# Calculated band gap, formation energy and volume per atom for crystals of space group Pmn2_1 that contain arsenic

Below you'll find 10 crystals of space group Pmn2_1 that contain arsenic with their band gap, formation energy and volume per atom. These are calculated values. The method was PBEsol, run in the unnamed plane-wave code.

```
crystal         band gap (eV)  formation energy (eV/atom)  volume per atom (Å³)
Li3AsO4                   4.4                      -1.972                 10.44
Al2AsP                    1.3                      -0.505                 21.61
GaNiPdAs                  0.0                      -0.434                 14.62
GaAlAs2                   1.0                      -0.367                 22.75
Al2SbAs                   0.8                      -0.258                 25.83
Ga2SbAs                   0.0                      -0.197                 25.50
Ga3In3Sb2As2P2            0.0                      -0.164                 26.33
Mn2PtRuAs2                0.0                      -0.153                 14.49
FeAsI                     0.3                      -0.123                 18.72
In2SbAs                   0.0                      -0.120                 31.28
```

Crystals with a larger band gap mostly have a lower formation energy. It is a tendency, not a strict rule. Compare FeAsI with GaNiPdAs. FeAsI has the larger band gap of the two, 0.3 eV against 0.0 eV. Its formation energy is still higher, -0.123 eV/atom against -0.434 eV/atom.

PBEsol usually underestimates band gaps compared with measurements.